### Point defects in crystals that contain cobalt: calculated density of states near the Fermi level and maximum atomic spin moment

Below are 7 point defects in crystals that contain cobalt with their density of states near the Fermi level and maximum atomic spin moment, as calculated using GPAW with PBE. Relaxation of the crystal structures had been carried out with PBEsol beforehand.

```
crystal,crystal structure,defect,DOS within 0.4 eV of the Fermi level (states/eV per atom),max. spin moment of an atom (μB)
CoB,Pnma,25% Fe,0.55,0.91
TiCo2Sn,Heusler,25% Ni,0.69,1.09
CoCu,R-3m,25% Al,0.79,1.27
TaCo4Mo,F-43m,"Co-on-Mo antisite, cell of 24 atoms",1.50,1.39
Co,fcc,12.5% Ni,1.10,1.69
Co3Ir,P-6m2,25% Mn,1.21,2.21
Mn2Co21B6,Fm-3m,"Pd-doped, cell of 29 atoms",1.10,2.49
```

Density of states near the Fermi level ranges from 0.55 states/eV per atom for CoB with 25% Fe up to 1.50 states/eV per atom for the Co-on-Mo antisite in TaCo4Mo. As a general tendency, a larger maximum atomic spin moment goes with a higher density of states near the Fermi level in this table. One exception: Pd-doped Mn2Co21B6 has the larger maximum atomic spin moment (2.49 μB against 1.39 μB for the Co-on-Mo antisite in TaCo4Mo), yet its density of states near the Fermi level (1.10 states/eV per atom) is lower than that of the Co-on-Mo antisite in TaCo4Mo (1.50 states/eV per atom).